Here you will find 9 point defects in crystals that contain silicon together with their maximum gap near the Fermi level and defect formation energy. Every value comes from a PBE calculation run in ABINIT.

```
crystal    crystal structure                                                                   defect  max. gap near the Fermi level (eV)  defect formation energy (eV)
ZrHfSi2O8                I-4                        Hf-on-Si antisite (site 2 of 2), cell of 24 atoms                               4.393                        -1.177
Si5GeN8                  I-4                        Ge-on-Si antisite (site 1 of 2), cell of 28 atoms                               3.547                         2.470
Mg2SiGeO6                 R3                                O vacancy (site 2 of 2), cell of 39 atoms                               3.267                         4.736
SiC                 wurtzite   Si vacancy, +1.5% biaxial strain in the (0001) plane, cell of 35 atoms                               1.954                         6.873
SiGe5N8                   Pm                                N vacancy (site 1 of 8), cell of 27 atoms                               0.779                         2.415
Ge2SiN4                   Cc                                         N interstitial, cell of 29 atoms                               0.494                         3.628
In2SiGeO7                 Cm                                        Cu interstitial, cell of 34 atoms                               0.447                         2.860
Si7Ge3                    Cm                                        Si interstitial, cell of 31 atoms                               0.318                         3.656
Si                  I4_1/amd  H interstitial, +1% biaxial strain in the (001) plane, cell of 33 atoms                               0.301                         1.468
```

The maximum gap near the Fermi level does not follow the defect formation energy in any obvious pattern within this set. The defect formation energy spans from -1.177 eV for the Hf-on-Si antisite in ZrHfSi2O8 up to 6.873 eV for the Si vacancy in SiC.

For the defect energies, the defects are neutral and atoms are taken from or returned to the pure elements.